This entry records the distance to the site's neighbours, change in volume per atom and maximum gap near the Fermi level of 13 point defects in crystals that contain chlorine. The values came from PBEsol calculations run in VASP.

```
crystal       crystal structure                                                                defect  mean distance to neighbours (Å)  change in volume (%)  max. gap near the Fermi level (eV)
RbK2Cl3                    Immm                                                                25% Ba                             3.08                  7.25                               4.719
ZrBN2Cl                   I-4m2                                             S-doped, cell of 25 atoms                             1.71                  5.56                               2.457
AgCl                       R-3m                     12.5% Cd, +2.4% biaxial strain in the (111) plane                             2.80                  2.54                               0.286
Cs2AgAuCl6               I4/mmm                                            Br-doped, cell of 30 atoms                             2.47                  0.99                               1.292
Mg2AsCl                    P3m1  Si-doped, −1.2% biaxial strain in the (0001) plane, cell of 36 atoms                             2.60                  0.69                               0.770
K2PtCl6                   Fm-3m                                            Rb-doped, cell of 36 atoms                             3.47                  0.68                               1.707
CaCl2                  fluorite                                            Br-doped, cell of 48 atoms                             2.96                  0.66                               4.631
Cs2YAgCl6                 Fm-3m                                            Zn-doped, cell of 40 atoms                             2.68                  0.18                               2.188
Na3ClO                    Pm-3m                                             S-doped, cell of 40 atoms                             3.07                 -0.23                               2.205
Ca6As2Br3Cl3              P-4m2                                             S-doped, cell of 28 atoms                             2.78                 -0.30                               1.562
TlCl                       Cmcm                       25% Pb, −0.5% biaxial strain in the (100) plane                             3.33                 -0.35                               1.044
Cs2LiYCl6                 Fm-3m                                            Tl-doped, cell of 40 atoms                             3.61                 -0.89                               4.838
Mg2PCl                    P-6m2                                             O-doped, cell of 32 atoms                             2.14                 -2.53                               1.332
```

- The change in volume per atom was largest for RbK2Cl3 with 25% Ba (7.25 %) and smallest for O-doped Mg2PCl (-2.53 %).
- Comparing the distance to the site's neighbours with the change in volume per atom gave no clear pattern for this set.
- RbK2Cl3 with 25% Ba and S-doped Na3ClO had nearly the same distance to the site's neighbours (3.08 Å and 3.07 Å) but clearly different values of change in volume per atom (7.25 % and -0.23 %).